**Mean nearest-neighbour distance and density calculated for crystals that contain phosphorus**

For 17 crystals that contain phosphorus we have calculated the mean nearest-neighbour distance and density with PET-OMat-S, using UPET, and the results are collected in the following table. The mean atomic mass needs no calculation of this kind, since the formula determines it.

| crystal | structure | mean nearest-neighbour distance (Å) | mean atomic mass (u) | density (g/cm³) |
|---|---|---|---|---|
| B8SbAsP6 | Amm2 | 1.9860 | 29.3 | 3.83 |
| Al3GaAs2P2 | R3m | 2.4097 | 45.3 | 3.39 |
| Ge3P4 | P6_3/m | 2.3716 | 48.8 | 3.36 |
| Ga6AsP3N2 | P1 | 2.1318 | 51.2 | 4.81 |
| MoP2 | C2/m | 2.3979 | 52.6 | 5.94 |
| MoP | zinc blende | 2.3456 | 63.5 | 5.30 |
| Ga4As3P | Pc | 2.4369 | 66.8 | 4.82 |
| Ga4As3P | I-42m | 2.4343 | 66.8 | 4.82 |
| AlGaIn2As3P | Cm | 2.4828 | 72.8 | 4.70 |
| Nb2AsP | Pc | 2.5775 | 72.9 | 7.11 |
| NbCo2ReP2 | Pmn2_1 | 2.2714 | 76.5 | 10.25 |
| TaNbPC | P-6m2 | 2.3315 | 79.2 | 7.94 |
| Ga5Sb3AsP | R3m | 2.5381 | 82.0 | 5.06 |
| Zn3TlAs2P | P-6m2 | 2.5347 | 83.0 | 6.17 |
| MgPbAsP | I2_12_12_1 | 2.6080 | 84.4 | 4.90 |
| Ga5Sb4P | P4/mmm | 2.9787 | 86.7 | 6.45 |
| Al2In2Bi2AsP | Cmm2 | 2.5918 | 100.9 | 5.52 |

Of all the crystals in the table, NbCo2ReP2 has the highest density, 10.25 g/cm³, and Ge3P4 the lowest, 3.36 g/cm³. Crystals with a higher density tend to have a higher mean atomic mass as well, though the rule is not without exceptions. Compare NbCo2ReP2 with Al2In2Bi2AsP. The density is 10.25 g/cm³ for NbCo2ReP2 and 5.52 g/cm³ for Al2In2Bi2AsP, so that of NbCo2ReP2 is higher. Even so, the mean atomic mass of NbCo2ReP2, 76.5 u, is lower than that of Al2In2Bi2AsP, 100.9 u. One might expect Al2In2Bi2AsP, with its heavier atoms, to be the denser crystal. It is the less dense one because its volume per atom is 30.36 Å³, against 12.39 Å³ for NbCo2ReP2, and density is mean atomic mass divided by this volume. Compare Ga6AsP3N2 and MgPbAsP, whose density values, 4.81 g/cm³ and 4.90 g/cm³, nearly coincide. The mean atomic mass is 51.2 u for Ga6AsP3N2 and 84.4 u for MgPbAsP, a clear difference.